# Calculated lattice parameter a and density for crystals of space group I-42m

For 6 crystals of space group I-42m I calculated the lattice parameter a and density with MS2, using GPAW, and collected the results in the table below. The mean atomic mass is listed for reference. It is fixed by the composition, not computed.

```
crystal,a (Å),density (g/cm³),mean atomic mass (u)
Al4Sb2AsP,5.86,3.76,57.2
Al4SeCN2,4.78,3.58,28.4
B4Sb2AsP,4.92,5.43,49.1
Al4CN2O,4.40,3.14,20.5
MnCu2PbS4,5.64,5.09,64.7
MnCu2SnS4,5.49,4.37,53.6
```

The lattice parameter a ranges from 4.40 Å for Al4CN2O up to 5.86 Å for Al4Sb2AsP. There is a general tendency for the mean atomic mass to be higher when the lattice parameter a is larger, but it is a tendency, not a strict rule. For Al4Sb2AsP and MnCu2PbS4, the lattice parameter a is 5.86 Å and 5.64 Å, and the mean atomic mass is 57.2 u and 64.7 u. Here the crystal with the larger lattice parameter a has the lower mean atomic mass, against the tendency.